Table of density and mean nearest-neighbour distance for crystals of space group P3m1 that contain carbon

We calculate the density and mean nearest-neighbour distance of 14 crystals of space group P3m1 that contain carbon with rVV10, using the unnamed plane-wave code, and collect the results below. The mean atomic mass column reflects the formula of each crystal, not a computed value.

| crystal | mean atomic mass (u) | density (g/cm³) | mean nearest-neighbour distance (Å) |
|---|---|---|---|
| SiC | 20.0 | 2.9 | 1.804 |
| Si6GeC5 | 25.1 | 3.2 | 1.948 |
| Si7GeC8 | 22.8 | 3.5 | 1.907 |
| AlBTeC | 44.4 | 4.7 | 2.198 |
| SnGeSiC | 57.9 | 5.1 | 2.252 |
| Si3Sn4C9 | 41.7 | 5.2 | 1.882 |
| Si4Ge5Pb2C | 75.2 | 5.5 | 2.422 |
| TaSi3Ge2C2 | 54.3 | 5.7 | 2.154 |
| Nb3GeSnC3 | 63.3 | 5.9 | 2.203 |
| Si3SnPbC3 | 55.8 | 5.9 | 2.081 |
| Sn2Te5SeC | 107.4 | 6.1 | 2.891 |
| Pt2Si3Sn2C3 | 74.8 | 8.0 | 2.101 |
| SiPb3C2 | 112.3 | 8.7 | 2.242 |
| GePb6C5 | 114.7 | 8.7 | 2.369 |

The mean nearest-neighbour distance ranges from 1.804 Å for SiC up to 2.891 Å for Sn2Te5SeC. A larger mean nearest-neighbour distance usually goes with a higher mean atomic mass in this set. The trend fails for AlBTeC against Si3SnPbC3: AlBTeC leads in mean nearest-neighbour distance (2.198 Å against 2.081 Å), but its mean atomic mass is lower (44.4 u against 55.8 u). With a mean nearest-neighbour distance of 2.203 Å for Nb3GeSnC3 and 2.242 Å for SiPb3C2, the two match closely, yet their mean atomic masses differ clearly: 63.3 u against 112.3 u.